Surface energy and band gap across films that contain sodium

The table lists the surface energy and band gap of 10 films that contain sodium, calculated with LDA in SIESTA.

```json
[
  {"crystal": "NaSnP(11-20)", "crystal structure": "P6_3mc", "film": "5.8 Å", "surface energy (J/m²)": 0.669, "band gap (eV)": 0.9},
  {"crystal": "Na3Bi(0001)", "crystal structure": "P6_3/mmc", "film": "9.6 Å", "surface energy (J/m²)": 0.346, "band gap (eV)": 0.2},
  {"crystal": "NaCl(001)", "crystal structure": "rock salt", "film": "8.4 Å", "surface energy (J/m²)": 0.283, "band gap (eV)": 5.3},
  {"crystal": "Na3P(0001)", "crystal structure": "P6_3/mmc", "film": "4.4 Å", "surface energy (J/m²)": 0.451, "band gap (eV)": 0.7},
  {"crystal": "Na2Te(311)", "crystal structure": "antifluorite", "film": "8.7 Å", "surface energy (J/m²)": 0.566, "band gap (eV)": 1.4},
  {"crystal": "NaBiF4(11-20)", "crystal structure": "R-3m", "film": "4.0 Å", "surface energy (J/m²)": 0.495, "band gap (eV)": 4.2},
  {"crystal": "NaTiAsCl(11-20)", "crystal structure": "R3m", "film": "5.2 Å", "surface energy (J/m²)": 0.585, "band gap (eV)": 0.0},
  {"crystal": "NaTlF2(11-20)", "crystal structure": "R-3m", "film": "7.0 Å", "surface energy (J/m²)": 0.484, "band gap (eV)": 2.8},
  {"crystal": "NaH(110)", "crystal structure": "rock salt", "film": "6.8 Å", "surface energy (J/m²)": 0.591, "band gap (eV)": 2.8},
  {"crystal": "NaAlSeS(11-20)", "crystal structure": "R3m", "film": "5.4 Å", "surface energy (J/m²)": 0.742, "band gap (eV)": 1.6}
]
```

The highest surface energy belongs to NaAlSeS(11-20) at 0.742 J/m², the lowest surface energy to NaCl(001) at 0.283 J/m². In this table, surface energy and band gap show no clear relation.